Formation energy, refractive index at 589 nm, band gap and extinction coefficient at 193 nm across a set of crystals that contain zinc

In GPAW, with PBEsol, the formation energy, refractive index at 589 nm, band gap and extinction coefficient at 193 nm were calculated for 15 crystals that contain zinc, and the table reports the results.

| crystal | structure | formation energy (eV/atom) | refractive index at 589 nm | band gap (eV) | extinction coefficient at 193 nm |
|---|---|---|---|---|---|
| Mg5ZnO6 | P-6m2 | -2.4861 | 1.9 | 2.59 | 0.4 |
| Mg4ZnCdO6 | P-3m1 | -2.2241 | 2.1 | 2.21 | 0.5 |
| Mg3ZnS4 | P-43m | -1.2630 | 2.4 | 2.86 | 1.8 |
| Mg3ZnSe2S2 | Cmm2 | -1.1568 | 2.5 | 2.29 | 1.7 |
| Mg3ZnSe4 | P-43m | -1.0652 | 2.7 | 2.09 | 1.6 |
| ZnSiN2 | Pna2_1 | -0.8732 | 2.4 | 3.42 | 1.3 |
| ZnS | rock salt | -0.5626 | 3.5 | 0.00 | 2.4 |
| Mg2ZnAs2 | P3m1 | -0.4616 | 4.7 | 0.46 | 2.5 |
| Cu2ZnSnSe4 | I-42m | -0.3653 | 3.1 | 0.00 | 2.1 |
| Zn2Cu4SiGeSe8 | Amm2 | -0.3576 | 3.1 | 0.00 | 2.2 |
| Zn3PbSe4 | Pm-3m | -0.3244 | 3.5 | 0.00 | 1.9 |
| ZnWSe4 | Pnc2 | -0.1972 | 2.5 | 0.00 | 1.8 |
| ZnSnP2 | I-42d | -0.1934 | 4.4 | 0.81 | 2.6 |
| ZnCdW2Se8 | P2 | -0.1853 | 2.4 | 0.00 | 1.8 |
| ZnBePb2As4 | I-42m | 0.0074 | 3.5 | 0.00 | 2.2 |

Taken over the whole table, a higher extinction coefficient at 193 nm is mostly found together with a higher refractive index at 589 nm. Compare Mg3ZnSe4 and Mg3ZnS4. Although the refractive index at 589 nm of Mg3ZnSe4 is higher (2.7 against 2.4), its extinction coefficient at 193 nm (1.6) is lower than the 1.8 of Mg3ZnS4. Among these crystals, Mg2ZnAs2 has the highest refractive index at 589 nm, at 4.7, while Mg5ZnO6 has the lowest, at 1.9.

Some of these crystals exist only on paper, and calculations like these do not tell whether all of them can be made.